### Computed work function and density of states near the Fermi level for sheets that contain tellurium

The table below lists the work function and density of states near the Fermi level of 8 sheets that contain tellurium, as calculated with r2SCAN+rVV10 in VASP. Structural relaxation was carried out in advance with rev-vdW-DF2, not with the method used for the values reported here.

```
crystal         form  work function (eV)  DOS within 0.2 eV of the Fermi level (states/eV per atom)
TaCrTe4     2 layers                4.77                                                        0.2
HfCrTe2S2   2 layers                5.62                                                        0.3
CrTe2       3 layers                5.52                                                        0.4
PtTe        2 layers                4.82                                                        0.4
Ni2SbTe2    2 layers                4.86                                                        0.5
HfTaTe4     2 layers                4.59                                                        0.5
HfNbTe2Se2  2 layers                4.85                                                        0.5
FeTe        2 layers                4.81                                                        0.5
```

Within this set of crystals, the density of states near the Fermi level shows no evident dependence on the work function. The largest work function in the table belongs to HfCrTe2S2 (5.62 eV). The smallest belongs to HfTaTe4 (4.59 eV).